### Computed density, maximum zone-centre phonon frequency without LO shift, formation energy and mean nearest-neighbour distance for a set of crystals of space group Pmm2 that contain palladium

Below are 12 crystals of space group Pmm2 that contain palladium. For each one, UPET calculations at the PET-OMat-S level give the density, maximum zone-centre phonon frequency without LO shift, formation energy and mean nearest-neighbour distance shown.

| crystal | density (g/cm³) | max. phonon at Γ, no LO shift (cm⁻¹) | formation energy (eV/atom) | mean nearest-neighbour distance (Å) |
|---|---|---|---|---|
| CuPd5Sn2 | 10.7 | 197.6 | -0.4465 | 2.7659 |
| Cu5PdSn2 | 9.3 | 206.5 | -0.1038 | 2.6603 |
| CoNi3PdPt3 | 14.4 | 238.6 | -0.0643 | 2.5987 |
| In2Co3Pd3Bi2 | 10.2 | 242.3 | 0.0662 | 2.5600 |
| MnFeNi3Pd3 | 9.6 | 242.6 | -0.1067 | 2.5982 |
| In4Ni6AgPd | 8.4 | 252.1 | -0.0292 | 2.5624 |
| Mn2Ni4PdPt | 10.7 | 263.8 | -0.1829 | 2.5490 |
| Al2Cd3Pd3 | 8.5 | 278.3 | -0.3262 | 2.7922 |
| Pd2SiGe | 7.7 | 306.4 | -0.3510 | 2.5137 |
| Ti2Ni3PdSi2 | 7.0 | 336.1 | -0.6012 | 2.4812 |
| Mg3Al2Pd3 | 5.6 | 343.6 | -0.4759 | 2.7409 |
| Pd2PtRuSi8 | 6.4 | 359.9 | -0.3171 | 2.4589 |

Of all entries, Pd2PtRuSi8 shows the highest maximum zone-centre phonon frequency without LO shift (359.9 cm⁻¹) and CuPd5Sn2 the lowest (197.6 cm⁻¹). In general, a higher density goes with a lower maximum zone-centre phonon frequency without LO shift in this table. The tendency breaks for Mn2Ni4PdPt and Cu5PdSn2. With 10.7 g/cm³ against 9.3 g/cm³, the density of Mn2Ni4PdPt is higher, yet its maximum zone-centre phonon frequency without LO shift (263.8 cm⁻¹) is higher than that of Cu5PdSn2 (206.5 cm⁻¹).

Keep in mind that the calculations say nothing about whether each crystal can actually be made, and some exist only on paper.